## Films with (100) faces that contain nitrogen compared by density of states near the Fermi level and work function

The table below lists the calculated density of states near the Fermi level and work function of 8 films with (100) faces that contain nitrogen. All values were obtained with LDA in SIESTA. The geometries were taken from an earlier relaxation with PBEsol.

\begin{tabular}{lrrrr}
\hline
crystal & crystal structure & film & DOS within 0.2 eV of the Fermi level (states/eV per atom) & work function (eV) \\
\hline
Nb3CN2(100) & C2/m & 14.1 Å & 0.434 & 3.910 \\
WMoN2(100) & Imm2 & 8.5 Å & 0.561 & 4.450 \\
HfMoN2(100) & Pnnm & 10.1 Å & 0.637 & 3.997 \\
TaNbN(100) & P4/nmm & 6.2 Å & 0.803 & 3.408 \\
Ti2Mo2CN(100) & I-4m2 & 4.2 Å & 0.814 & 3.848 \\
Ti8CN3(100) & Cmmm & 7.0 Å & 0.994 & 2.933 \\
HfTiN(100) & Pmn2\_1 & 4.7 Å & 0.999 & 3.204 \\
Zr2N(100) & rutile & 5.4 Å & 1.307 & 2.832 \\
\hline
\end{tabular}

There is a general tendency for the work function to be smaller in crystals whose density of states near the Fermi level is higher. Not every pair follows the rule. For WMoN2(100) the density of states near the Fermi level is 0.561 states/eV per atom and for Nb3CN2(100) it is 0.434 states/eV per atom, yet the work function of WMoN2(100) (4.450 eV) is larger than that of Nb3CN2(100) (3.910 eV). Among these crystals, WMoN2(100) has the largest work function (4.450 eV), while Zr2N(100) has the smallest (2.832 eV).